The following table summarizes calculated surface energy and mean nearest-neighbour distance for 7 films that contain oxygen. The calculations employed SevenNet-l3i5 as implemented in SevenNet.

```
crystal        crystal structure    film  surface energy (J/m²)  mean nearest-neighbour distance (Å)
AlGaTeO6(100)            P-42_1m   6.9 Å                   1.10                                 1.89
Ga2O3(001)                  C2/m   5.6 Å                   0.67                                 1.85
LiAlO2(11-20)               R-3m   4.2 Å                   2.05                                 1.87
Ti2NO(11-20)                R-3m   9.0 Å                   1.91                                 2.03
TaNbO5(100)               Pmn2_1   5.8 Å                   0.66                                 1.88
ZnO(110)             zinc blende  11.5 Å                   0.89                                 1.96
GeTe2O6(010)              P2_1/c  10.3 Å                   0.66                                 1.90
```

A comparison of the mean nearest-neighbour distance with the surface energy yields no discernible pattern across this set.